## Density and mean nearest-neighbour distance of crystals of space group Cccm

For 7 crystals of space group Cccm, density and mean nearest-neighbour distance were calculated with PET-OMat-S using UPET 0.3.1 and are tabulated below. Unlike the other columns, the mean atomic mass is taken from the formula.

| crystal | density (g/cm³) | mean nearest-neighbour distance (Å) | mean atomic mass (u) |
|---|---|---|---|
| Nb | 8.2 | 2.822 | 92.91 |
| BaGa2Te4 | 5.1 | 2.803 | 112.45 |
| SrGa2Te4 | 5.1 | 2.783 | 105.35 |
| CaGa2Te4 | 5.1 | 2.767 | 98.56 |
| Al4AuPd | 6.7 | 2.658 | 68.55 |
| LiAl4Au | 5.2 | 2.629 | 51.97 |
| Al4CuAu | 6.3 | 2.607 | 61.41 |

Nb has the largest mean nearest-neighbour distance (2.822 Å), Al4CuAu the smallest mean nearest-neighbour distance (2.607 Å). Crystals with a larger mean nearest-neighbour distance mostly have a higher mean atomic mass. Compared with SrGa2Te4, Nb has the larger mean nearest-neighbour distance (2.822 Å against 2.783 Å), yet its mean atomic mass of 92.91 u is lower than the 105.35 u of SrGa2Te4. With only one element changing down its group, the mean nearest-neighbour distance increases throughout: CaGa2Te4 2.767 Å, SrGa2Te4 2.783 Å, BaGa2Te4 2.803 Å.